**Calculated density, mean nearest-neighbour distance and density of states near the Fermi level of crystals that contain nitrogen**

I calculated the density, mean nearest-neighbour distance and density of states near the Fermi level of 17 crystals that contain nitrogen with rev-vdW-DF2 in VASP and list the results in the table below.

| crystal | structure | density (g/cm³) | mean nearest-neighbour distance (Å) | DOS within 0.2 eV of the Fermi level (states/eV per atom) |
|---|---|---|---|---|
| Ga2PN | Amm2 | 4.498 | 1.964 | 0.0 |
| ScBN2 | Aem2 | 3.594 | 1.608 | 0.0 |
| Al2Ga2AsN3 | P3m1 | 4.538 | 1.993 | 0.1 |
| Ga2BSbN2 | P3m1 | 5.904 | 1.944 | 0.1 |
| TaN | NiAs type | 15.205 | 2.211 | 0.2 |
| GaB3Sb2N2 | Pmm2 | 4.710 | 1.703 | 0.2 |
| BN | WC type | 3.488 | 1.812 | 0.2 |
| Nb3MoN4 | P-6m2 | 8.539 | 2.189 | 0.3 |
| AlBSbN | Cm | 4.572 | 1.873 | 0.3 |
| MgNiN2Cl2 | Amm2 | 3.206 | 2.011 | 0.4 |
| NbCrN | P4/nmm | 7.838 | 2.074 | 0.4 |
| TiN | rock salt | 5.429 | 2.115 | 0.4 |
| NiBN2 | P-6m2 | 3.594 | 1.639 | 0.4 |
| SiGeN2 | P-6m2 | 4.505 | 1.834 | 0.5 |
| Zr4CN2 | I-4m2 | 6.810 | 2.261 | 0.6 |
| AuN2 | Fmmm | 8.099 | 1.983 | 0.7 |
| CrN | WC type | 6.850 | 2.014 | 0.7 |

At the upper end of the density values lies TaN with 15.205 g/cm³. At the lower end lies MgNiN2Cl2 with 3.206 g/cm³. A larger mean nearest-neighbour distance mostly goes along with a higher density in this set.

An exception is found for MgNiN2Cl2 and GaB3Sb2N2: the mean nearest-neighbour distance of MgNiN2Cl2 is larger (2.011 Å against 1.703 Å), yet its density is lower (3.206 g/cm³ against 4.710 g/cm³). The mean density is 4.310 g/cm³ for the 6 crystals that contain boron and 6.865 g/cm³ for those that do not.